We look at 8 films with (001) faces. The table gives their electron affinity, band gap and surface energy. The values were calculated in GPAW with PBEsol.

| crystal | crystal structure | film | electron affinity (eV) | band gap (eV) | surface energy (J/m²) |
|---|---|---|---|---|---|
| MgSiO3(001) | C2/c | 4.9 Å | 2.385 | 3.4 | 1.07 |
| ZnWO4(001) | P2/c | 9.9 Å | 4.942 | 2.9 | 1.06 |
| BaZrS3(001) | Pnma | 3.5 Å | 4.100 | 0.6 | 0.90 |
| CaF2(001) | Pnma | 13.9 Å | 1.109 | 6.6 | 0.53 |
| PbSe(001) | rock salt | 18.5 Å | 3.814 | 0.6 | 0.24 |
| NaH(001) | rock salt | 12.0 Å | 0.859 | 3.3 | 0.23 |
| PbF2(001) | Pnma | 7.6 Å | 2.098 | 4.3 | 0.20 |
| KF(001) | rock salt | 16.0 Å | 0.693 | 5.4 | 0.19 |

As a rule, the electron affinity is smaller in the crystals whose band gap is larger. The rule is not strict. The trend fails for PbF2(001) and NaH(001). Their band gap values are 4.3 eV and 3.3 eV. Their electron affinity values are 2.098 eV and 0.859 eV. The electron affinity of PbF2(001) is larger, although its band gap is larger.